# Mean nearest-neighbour distance and minimum optical phonon frequency of crystals that contain tantalum from calculation

The table below collects the calculated mean nearest-neighbour distance and minimum optical phonon frequency of 11 crystals that contain tantalum, obtained with PET-OMat-S in UPET.

```
crystal	structure	mean nearest-neighbour distance (Å)	min. optical phonon at Γ (cm⁻¹)
Ta2NbRuN4	Pmm2	2.1550	-189
TaNiN2	P-6m2	2.1619	-163
TaNbS5	Amm2	2.3914	-157
TaNiSi2Ge2	F222	2.6570	-78
Ta2Co3Mo3	Amm2	2.5670	-63
TaNbZnO6	P4_2nm	2.0116	-52
TaPb2BiO6	C2/m	2.1540	-45
TaSi7C8	R3m	1.9116	60
HfTaSi2	R-3m	2.6040	112
TiTaCuRu	P4mm	2.6561	117
Ti2TaNbB8	Pmmm	1.9855	171
```

Between Ta2NbRuN4 and Ti2TaNbB8 lies the full spread in minimum optical phonon frequency, from -189 cm⁻¹ to 171 cm⁻¹. In this table the mean nearest-neighbour distance and the minimum optical phonon frequency show no clear relation. Imaginary phonon frequencies appear in the table with a negative sign. Their presence implies that the structure is not stable in this form.